The table below lists the transverse speed of sound, elastic constant C33, band gap and elastic constant C13 of 7 crystals of space group P-4m2. All values were calculated with r2SCAN in the unnamed plane-wave code.

| crystal | transverse speed of sound (km/s) | C33 (GPa) | band gap (eV) | C13 (GPa) |
|---|---|---|---|---|
| InAuSb2 | 1.062 | 58.9 | 0.000 | 48.7 |
| GaInSb2 | 2.199 | 73.3 | 0.000 | 34.6 |
| AlInAs2 | 2.745 | 97.0 | 1.194 | 50.3 |
| Al3CuP2Te2 | 2.995 | 102.0 | 0.843 | 54.8 |
| Si3Ge | 4.590 | 157.9 | 0.556 | 56.9 |
| Y2O3 | 3.162 | 216.7 | 2.081 | 56.7 |
| TaW7 | 2.655 | 584.5 | 0.000 | 153.1 |

Broadly, the transverse speed of sound follows the band gap: a larger band gap mostly goes with a higher transverse speed of sound. One exception is AlInAs2. Its band gap is larger than that of Si3Ge (1.194 eV against 0.556 eV), yet its transverse speed of sound is lower (2.745 km/s against 4.590 km/s).